### A table of mean nearest-neighbour distance and density for crystals that contain gallium

This table summarizes mean nearest-neighbour distance and density of 14 crystals that contain gallium, as computed at the PET-OMat-S+D3(BJ) level with UPET. The mean atomic mass is not a calculated result but follows from the formula.

```
crystal             mean atomic mass (u)  mean nearest-neighbour distance (Å)  density (g/cm³)
Sc5GaN6 (P-6m2)                     31.5                                 2.12              4.0
Al2Ga2BP5 (R3m)                     35.9                                 2.23              3.2
Al4Ga3InAs2P6 (Pm)                  48.0                                 2.38              3.7
Sr2TaGaO6 (Fm-3m)                   52.2                                 2.15              6.9
AlGa3As2P2 (Amm2)                   56.0                                 2.39              4.3
Ga2SeS (R3m)                        62.6                                 2.41              4.5
GaIn2P3 (P3m1)                      65.4                                 2.45              4.6
GaIn4P5 (Cm)                        68.4                                 2.47              4.7
GaAs (wurtzite)                     72.3                                 2.46              5.2
Al3Ga5Sb6As2 (Pm)                   81.9                                 2.57              5.0
GaAlSb2 (Cm)                        85.1                                 2.66              4.9
Ga2InSb3 (C222)                    103.3                                 2.69              5.6
GaInSb2 (P3m1)                     107.0                                 2.71              5.6
GaInTe2 (P-3m1)                    109.9                                 2.70              5.6
```

Where the mean atomic mass is higher, the density is usually higher too. For GaAlSb2 and Sr2TaGaO6, the trend is reversed: 85.1 u against 52.2 u in mean atomic mass, but 4.9 g/cm³ against 6.9 g/cm³ in density, so the density of GaAlSb2 is lower. The lower density of GaAlSb2 compared with Sr2TaGaO6, despite heavier atoms, follows from the room its atoms occupy: the volume per atom is 29.0 Å³ against 12.5 Å³. Density is mean atomic mass divided by volume per atom. Among all entries, Sr2TaGaO6 has the highest density at 6.9 g/cm³, while Al2Ga2BP5 has the lowest at 3.2 g/cm³.